For 6 point defects in crystals that contain cadmium, we calculated the distance to the site's neighbours and change in volume per atom with PBE, using GPAW. The results are collected in the table below.

| crystal | crystal structure | defect | mean distance to neighbours (Å) | change in volume (%) |
|---|---|---|---|---|
| CdS | wurtzite | Br-doped, cell of 36 atoms | 2.8941 | 2.45 |
| ZnCdSe2 | P3m1 | 25% As | 2.5233 | -0.37 |
| CdO | zinc blende | 6.25% Y | 2.1568 | 0.67 |
| ZnCd2SeS2 | P3m1 | 25% As | 2.6199 | 1.74 |
| CdSe | wurtzite | 25% I | 3.1194 | 11.00 |
| Cd4Te3Se | P-43m | 16.7% Bi | 2.8681 | 0.90 |

At the top end of the change in volume per atom values sits CdSe with 25% I with 11.00 %. At the bottom end is ZnCdSe2 with 25% As with -0.37 %. The distance to the site's neighbours and the change in volume per atom largely go together in this set: a larger distance to the site's neighbours usually comes with a larger change in volume per atom. ZnCdSe2 with 25% As and CdO with 6.25% Y run against this pattern. ZnCdSe2 with 25% As has the larger distance to the site's neighbours (2.5233 Å vs. 2.1568 Å), and still its change in volume per atom, -0.37 %, is smaller than the 0.67 % found for CdO with 6.25% Y.